### Crystals of two elements: mean nearest-neighbour distance and Fermi velocity

The mean nearest-neighbour distance and Fermi velocity of 10 crystals of two elements follow. They were calculated with VASP 6.6.1, using r2SCAN-L.

\begin{tabular}{lrr}
\hline
crystal & mean nearest-neighbour distance (Å) & mean Fermi velocity (×10⁵ m/s) \\
\hline
InTe (rock salt) & 3.130 & 8.557 \\
Ag3Sn (Imm2) & 2.946 & 10.042 \\
In2Pd (P4/mmm) & 2.842 & 9.823 \\
Pt3Rh (Cmmm) & 2.785 & 3.137 \\
CuPt3 (Cmmm) & 2.745 & 4.759 \\
FePt (P4/mmm) & 2.696 & 5.129 \\
GaSe (P6\_3/mmc) & 2.687 & 6.829 \\
VMo (Cmmm) & 2.623 & 4.885 \\
FeCu (P4/mmm) & 2.524 & 3.973 \\
GaCo (CsCl type) & 2.470 & 2.557 \\
\hline
\end{tabular}

The Fermi velocity and the mean nearest-neighbour distance tend to rise together. A higher Fermi velocity usually comes with a larger mean nearest-neighbour distance. An exception: GaSe has a higher Fermi velocity than Pt3Rh (6.829 ×10⁵ m/s against 3.137 ×10⁵ m/s). Its mean nearest-neighbour distance is smaller all the same (2.687 Å against 2.785 Å). The largest mean nearest-neighbour distance belongs to InTe, at 3.130 Å. The smallest mean nearest-neighbour distance belongs to GaCo, at 2.470 Å.